## Calculated minimum direct gap and electron affinity of films with (110) faces

Calculations with PBEsol+D3 in GPAW 26.7.0 gave the minimum direct gap and electron affinity of 6 films with (110) faces, which are collected in this table. Structural relaxation had been done beforehand with r2SCAN.

```
crystal,crystal structure,film,minimum direct gap (eV),electron affinity (eV)
Li2SiO3(110),Cmc2_1,14.0 Å,4.442,1.33
CaC2(110),I4/mmm,8.1 Å,1.909,3.46
AlSb(110),zinc blende,13.2 Å,1.220,4.18
TlBi(110),zinc blende,4.8 Å,0.817,3.67
AlP(110),zinc blende,5.8 Å,0.491,5.08
GaAgSe2(110),I-42d,6.3 Å,1.550,4.17
```

In most cases, a larger minimum direct gap went with a smaller electron affinity. AlSb(110) and TlBi(110) went against this. With a minimum direct gap of 1.220 eV, AlSb(110) exceeded TlBi(110), at 0.817 eV, yet the electron affinity of AlSb(110) was 4.18 eV and thus larger than the 3.67 eV of TlBi(110). The calculated minimum direct gap was largest for Li2SiO3(110) (4.442 eV) and smallest for AlP(110) (0.491 eV).